Computed volume per atom, formation energy and maximum atomic spin moment for crystals of space group Cmcm

I computed the volume per atom, formation energy and maximum atomic spin moment of 8 crystals of space group Cmcm at the PBE+U level with VASP 6.6.1, and the table below summarizes the values. I derived the mean atomic mass from the chemical formula, not from the calculations.

<table>
<tr><th>crystal</th><th>volume per atom (Å³)</th><th>mean atomic mass (u)</th><th>formation energy (eV/atom)</th><th>max. spin moment of an atom (μB)</th></tr>
<tr><td>Gd3ReO7</td><td>13.81</td><td>70.00</td><td>-3.28</td><td>6.8</td></tr>
<tr><td>NaVFeF7</td><td>12.85</td><td>26.28</td><td>-2.91</td><td>4.4</td></tr>
<tr><td>MnAl2F9</td><td>13.63</td><td>23.32</td><td>-3.48</td><td>3.8</td></tr>
<tr><td>ScFeF5</td><td>14.85</td><td>27.97</td><td>-3.52</td><td>3.8</td></tr>
<tr><td>BaCa2Mn2O7</td><td>12.20</td><td>36.61</td><td>-2.60</td><td>3.0</td></tr>
<tr><td>GaIn2Co3O9</td><td>11.41</td><td>41.34</td><td>-1.60</td><td>3.0</td></tr>
<tr><td>KLiMnO3</td><td>12.45</td><td>24.83</td><td>-1.94</td><td>2.9</td></tr>
<tr><td>BaScVO4</td><td>13.87</td><td>42.46</td><td>-2.87</td><td>1.8</td></tr>
</table>

GaIn2Co3O9 has the highest formation energy in the table, at -1.60 eV/atom, while the lowest formation energy, -3.52 eV/atom, belongs to ScFeF5. There is a general tendency for the volume per atom to be smaller when the formation energy is higher. For BaScVO4 and MnAl2F9, the trend is reversed: BaScVO4 has the higher formation energy of the two (-2.87 eV/atom and -3.48 eV/atom), but the volume per atom of BaScVO4 (13.87 Å³) is larger than that of MnAl2F9 (13.63 Å³). The 5 crystals that contain oxygen have a mean formation energy of -2.46 eV/atom, compared with -3.30 eV/atom for the others. I should add that these results say nothing about whether each crystal can actually be made. Some have not been made and exist only on paper.